For each of 12 crystals of two elements, the table gives the density, Young's modulus and elastic constant C12 as calculated with MACE-MPA-0 in MACE.

| crystal | structure | density (g/cm³) | Young's modulus (GPa) | C12 (GPa) |
|---|---|---|---|---|
| Mg7Nb | Fm-3m | 2.6 | 57 | 43.70 |
| RuGe | P2_13 | 9.9 | 224 | 137.44 |
| VPd3 | Cu3Au type | 10.3 | 237 | 135.03 |
| BAs | rock salt | 5.6 | 207 | 78.26 |
| AlP | wurtzite | 2.3 | 112 | 69.26 |
| CuPd | CsCl type | 10.2 | 121 | 135.30 |
| CuAu | P4/mmm | 14.3 | 92 | 110.92 |
| SrC2 | I4/mmm | 3.3 | 52 | 51.83 |
| SnO2 | I-42d | 3.6 | 25 | 5.39 |
| Fe7W | Im-3m | 9.8 | 228 | 172.29 |
| CrAl5 | P6_322 | 3.5 | 127 | 60.86 |
| MoO2 | P4_2/mnm | 5.8 | 185 | 198.55 |

The elastic constant C12 and the Young's modulus broadly move together: crystals with a higher elastic constant C12 generally have a higher Young's modulus. For MoO2 and VPd3 the order is different: MoO2 has the higher elastic constant C12 (198.55 GPa versus 135.03 GPa), while its Young's modulus (185 GPa) is lower than that of VPd3 (237 GPa). Compare VPd3 and CuPd: close in elastic constant C12 (135.03 GPa, 135.30 GPa), they are well apart in Young's modulus (237 GPa, 121 GPa). Values of elastic constant C12 range from 5.39 GPa for SnO2 to 198.55 GPa for MoO2.